# Results for films that contain hafnium (surface energy, electron affinity and ionisation energy)

What follows are calculated surface energy, electron affinity and ionisation energy for 6 films that contain hafnium. I did the calculations in the unnamed plane-wave code at the HSE06 level.

\begin{tabular}{lrrrrr}
\hline
crystal & crystal structure & film & surface energy (J/m²) & electron affinity (eV) & ionisation energy (eV) \\
\hline
HfO2(101) & P4\_2/nmc & 14.6 Å & 1.2 & 1.837 & 7.7 \\
Hf2CN4(10-11) & P-3m1 & 11.3 Å & 1.0 & 2.430 & 6.2 \\
HfGeO4(101) & I4\_1/a & 4.4 Å & 1.1 & 2.904 & 8.1 \\
ScHfTaO6(100) & P4\_2nm & 4.8 Å & 1.2 & 3.208 & 8.8 \\
Ba2HfSe4(100) & I4/mmm & 12.8 Å & 0.4 & 3.467 & 4.9 \\
HfCu2Se3(110) & C2/m & 3.7 Å & 0.3 & 4.107 & 6.2 \\
\hline
\end{tabular}

The 3 crystals that contain oxygen have a mean surface energy of 1.2 J/m². For the others it is 0.6 J/m². Where the ionisation energy is higher, the surface energy is mostly higher as well. I'd point out HfGeO4(101) and HfO2(101) as a counterexample. HfGeO4(101) has an ionisation energy of 8.1 eV and HfO2(101) one of 7.7 eV, while their surface energies are 1.1 J/m² and 1.2 J/m², so the surface energy of HfGeO4(101) is lower.